For 9 crystals that contain ruthenium, the Poisson's ratio and shear modulus were calculated with AM05 using VASP, and the results are collected in the table below.

```
crystal,structure,Poisson's ratio,shear modulus (GPa)
ZrRu,CsCl type,0.308,87.20
RuGe,CsCl type,0.341,86.89
ScRu,CsCl type,0.336,57.29
Al2NiRu,P4/mmm,0.258,111.20
TiRu,CsCl type,0.282,119.11
HfRu,CsCl type,0.288,107.33
FeRu2Sn,Heusler,0.311,98.28
AlRu2Ge,P4/mmm,0.292,116.32
FeRu2Pb,Heusler,0.333,78.11
```

- RuGe tops the table for Poisson's ratio with 0.341, while Al2NiRu comes last with 0.258.
- As a rule, though not in every case, the shear modulus is lower where the Poisson's ratio is higher.
- Compare RuGe with ScRu: the former has the higher Poisson's ratio, at 0.341 against 0.336, but its shear modulus of 86.89 GPa is higher than the 57.29 GPa of ScRu.